The following values of maximum shift of a host atom, defect formation energy and outward shift of the neighbours for 7 lithium vacancies in crystals that contain sulfur are calculated, not measured. The calculations used PBEsol as implemented in VASP.

| crystal | crystal structure | defect | max. shift of a host atom (Å) | defect formation energy (eV) | mean outward shift of neighbours (Å) |
|---|---|---|---|---|---|
| Li4SO3 | P3m1 | Li vacancy (site 4 of 4), cell of 31 atoms | 0.35 | 1.21 | 0.04 |
| Li2GePbS4 | I-42m | Li vacancy, cell of 31 atoms | 0.17 | 3.31 | -0.02 |
| Li2S | antifluorite | Li vacancy, cell of 47 atoms | 0.16 | 1.35 | 0.12 |
| Li3BS3 | Pnma | Li vacancy (site 2 of 2), cell of 27 atoms | 0.12 | 3.45 | 0.02 |
| Li2TaNbS6 | R3 | Li vacancy (site 1 of 2), cell of 29 atoms | 0.10 | 3.13 | -0.02 |
| LiYS2 | R-3m | Li vacancy, cell of 27 atoms | 0.08 | 3.56 | 0.07 |
| Li2AlInS4 | I-4 | Li vacancy (site 2 of 2), cell of 31 atoms | 0.06 | 3.94 | -0.05 |

- Crystals with a higher defect formation energy generally have a smaller maximum shift of a host atom, though not without exception.
- The Li vacancy in Li2GePbS4 does not follow this pattern: its defect formation energy is higher than that of the Li vacancy in Li2S (3.31 eV against 1.35 eV), yet its maximum shift of a host atom is larger (0.17 Å against 0.16 Å).
- In terms of defect formation energy, the Li vacancy in Li2AlInS4 comes top with 3.94 eV and the Li vacancy in Li4SO3 bottom with 1.21 eV.

These are neutral defects, with energies calculated for atoms exchanged with the pure elements.